Point defects in crystals that contain iron: change in volume per atom and distance to the site's neighbours

I calculated the change in volume per atom and distance to the site's neighbours of 10 point defects in crystals that contain iron with SevenNet-l3i5. The program used was SevenNet 0.13.0. The results are collected in the table.

| crystal | crystal structure | defect | change in volume (%) | mean distance to neighbours (Å) |
|---|---|---|---|---|
| Li2FeCoP2 | P-4m2 | Na-doped, cell of 24 atoms | 2.908 | 2.8311 |
| NaFeAs | P4/nmm | 25% Cu | 2.684 | 2.4616 |
| LiFeP | P4/nmm | 12.5% Cd | 2.098 | 2.8497 |
| BaTiFe2O6 | R3 | Nb-doped, cell of 40 atoms | 1.434 | 2.0351 |
| AlFe | CsCl type | Ga-doped, cell of 32 atoms | 0.124 | 2.4792 |
| MnFe2Ni5 | Cmmm | 12.5% Al | -0.117 | 2.5462 |
| FePd | R-3m | 12.5% Mn | -0.171 | 2.7385 |
| Ba2TaFeO6 | P4/mmm | 8.33% N | -0.408 | 1.9321 |
| Cr4FeCuS8 | F-43m | 6.25% P | -0.770 | 2.3624 |
| HfFe2 | cubic Laves | V-doped, cell of 24 atoms | -2.125 | 2.8688 |

The distance to the site's neighbours ranges from 1.9321 Å for Ba2TaFeO6 with 8.33% N to 2.8688 Å for V-doped HfFe2. Knowing the distance to the site's neighbours of a crystal in this table does not help much to guess its change in volume per atom. LiFeP with 12.5% Cd and V-doped HfFe2 have nearly the same distance to the site's neighbours, 2.8497 Å and 2.8688 Å. Their change in volume per atom, however, is clearly different: 2.098 % against -2.125 %.